# Crystals that contain oxygen: elastic constant C44, longitudinal speed of sound, shear modulus and elastic constant C12

The table below lists elastic constant C44, longitudinal speed of sound, shear modulus and elastic constant C12 for 8 crystals that contain oxygen. All values were calculated with PBE+U in SIESTA.

```
crystal           structure  C44 (GPa)  longitudinal speed of sound (km/s)  shear modulus (GPa)  C12 (GPa)
CuPb2BrO2              R-3m          7                                 3.2                   10      45.69
Cu2O                  Pn-3m          3                                 4.2                    3      98.00
CdCO3                  R-3c         35                                 5.5                   34      94.04
SrHfO3     cubic perovskite         83                                 6.4                  101      73.06
NiO                    R-3m        104                                 7.0                  100     122.31
SrTiO3     cubic perovskite        112                                 8.0                  112      91.57
TiSiO4                F-43m         33                                 8.8                   24      96.35
MgTiO3     cubic perovskite         73                                 9.2                   88      96.55
```

In most cases, a higher shear modulus goes with a higher elastic constant C44. SrHfO3 and NiO do not fit. With 101 GPa against 100 GPa, SrHfO3 has the higher shear modulus. Its elastic constant C44, 83 GPa, is nonetheless lower than that of NiO, 104 GPa.